## Data on crystals of space group I4/mmm that contain selenium: lattice parameter a and density of states near the Fermi level

This table collects calculated lattice parameter a and density of states near the Fermi level for 9 crystals of space group I4/mmm that contain selenium, obtained with PBEsol as implemented in the unnamed plane-wave code.

| crystal | a (Å) | DOS within 0.2 eV of the Fermi level (states/eV per atom) |
|---|---|---|
| KNi2Se2 | 3.8717 | 1.085 |
| RbSe2 | 4.6825 | 0.991 |
| Ba2NiCu2Se2O2 | 3.9407 | 0.533 |
| Ba2Fe2Se2Cl2O | 4.3010 | 0.410 |
| Cd5Te4Se | 4.1864 | 0.387 |
| Ba2MnCu2Se2O2 | 4.0605 | 0.309 |
| HgSn2Te2Se | 4.3599 | 0.301 |
| GaSe | 3.8941 | 0.217 |
| CdPb2Te2Se | 4.4760 | 0.128 |

In this set of crystals, the lattice parameter a does not follow the density of states near the Fermi level in any clear way. Of all entries, KNi2Se2 has the highest density of states near the Fermi level (1.085 states/eV per atom) and CdPb2Te2Se the lowest (0.128 states/eV per atom). Averaged over the 3 crystals that contain tellurium, the density of states near the Fermi level is 0.272 states/eV per atom, compared with 0.591 states/eV per atom for the rest.